Volume per atom and density of crystals that contain vanadium: calculated values

The table below gives the volume per atom and density of 16 crystals that contain vanadium, calculated with r2SCAN in VASP. The mean atomic mass in the table is not a result of the calculations. It follows directly from the formula. Whether each of these crystals can be made is not something these calculations reveal, and a number of them exist only on paper.

```
crystal     structure  volume per atom (Å³)  mean atomic mass (u)  density (g/cm³)
Sr3V2O7        I4/mmm                 12.31                    40             5.36
TaVSi2AsP        P4mm                 14.71                    66             7.41
V2W2Si5Ge3         Pm                 13.66                    69             8.38
VWB4             Pmmm                  8.30                    46             9.27
K3TaV2O9       P4/mmm                 11.61                    36             5.19
HfTiV2O8           Pm                 16.97                    38             3.72
NbVSe4         P2_1/c                 21.34                    77             5.96
LiLaV2O7        I-4m2                 11.73                    33             4.63
MgV2ZnF10          C2                 12.35                    27             3.66
TiVO3             R3c                 10.27                    29             4.75
VW3O8            Cmmm                 10.97                    61             9.21
Ta2VWN4          P3m1                 10.10                    82            13.42
V2H          I4_1/amd                  9.52                    34             5.98
VCr3            Fm-3m                 11.64                    52             7.38
Zr2HfVN4         Pmm2                 11.39                    58             8.53
TaNb3VN5          R3m                 10.34                    58             9.32
```

- Crystals with a higher density tend, on the whole, to have a higher mean atomic mass as well.
- This does not hold for VWB4 and NbVSe4. The density of VWB4 is higher, at 9.27 g/cm³ against 5.96 g/cm³, but its mean atomic mass is lower, at 46 u against 77 u.
- NbVSe4 is less dense than VWB4 even though its atoms are heavier. The reason is that they take up more room, with a volume per atom of 21.34 Å³ against 8.30 Å³.
- Likewise, TaNb3VN5 has a higher density than V2W2Si5Ge3, at 9.32 g/cm³ against 8.38 g/cm³, but a lower mean atomic mass, at 58 u against 69 u.
- The lower density of V2W2Si5Ge3 compared with TaNb3VN5 comes from the space its atoms occupy. Each takes up 13.66 Å³ on average, against 10.34 Å³, and this outweighs their greater mass.
- For NbVSe4 and V2H, the density hardly differs (5.96 g/cm³ against 5.98 g/cm³), while the mean atomic mass differs clearly (77 u against 34 u).
- The 3 crystals that contain nitrogen have a mean density of 10.42 g/cm³, the others one of 6.22 g/cm³.
- The density is highest for Ta2VWN4 and lowest for MgV2ZnF10, at 13.42 g/cm³ and 3.66 g/cm³.